**Calculated mean nearest-neighbour distance and band gap of crystals of space group P1**

Here are 17 crystals of space group P1, each with its mean nearest-neighbour distance and band gap as calculated using PBEsol in VASP. It is typical for band gaps from PBEsol to fall short of measured values.

```
crystal        mean nearest-neighbour distance (Å)  band gap (eV)
Sn2Sb2Te5                                   2.9813            0.0
Th2Pb2IBr11                                 2.8595            2.9
MgZnCd2Te3Se                                2.5928            1.0
Hf3TiSe8                                    2.5846            0.3
Cd4TeSeS2                                   2.5746            0.5
Zn12Te10SeS                                 2.5276            1.1
AlAgTeS                                     2.4211            1.0
ZnCu2GeTeSe3                                2.4114            0.0
Cd4SiGe3As4P4                               2.3889            0.5
Ge3SnSe2S6                                  2.2662            1.8
SiGe3As4O2                                  2.0230            0.5
LaScTaNbO8                                  1.9549            3.5
Al5Ga3N8                                    1.8995            3.3
TiGe2S2O4                                   1.8593            2.3
CaMgGe4O10                                  1.8294            2.6
Si3GeN4O2                                   1.6842            4.2
La2B4BrClO8                                 1.6715            4.1
```

The mean nearest-neighbour distance spans the range from 1.6715 Å for La2B4BrClO8 to 2.9813 Å for Sn2Sb2Te5. A larger band gap tends to go with a smaller mean nearest-neighbour distance in this table. The comparison of Th2Pb2IBr11 with SiGe3As4O2 goes against the trend. With 2.9 eV to 0.5 eV, Th2Pb2IBr11 has the larger band gap, but with 2.8595 Å to 2.0230 Å, its mean nearest-neighbour distance is the larger of the two. Another pair that goes against the trend is MgZnCd2Te3Se and ZnCu2GeTeSe3. Although MgZnCd2Te3Se has a larger band gap (1.0 eV, against 0.0 eV for ZnCu2GeTeSe3), its mean nearest-neighbour distance is larger: 2.5928 Å as opposed to 2.4114 Å.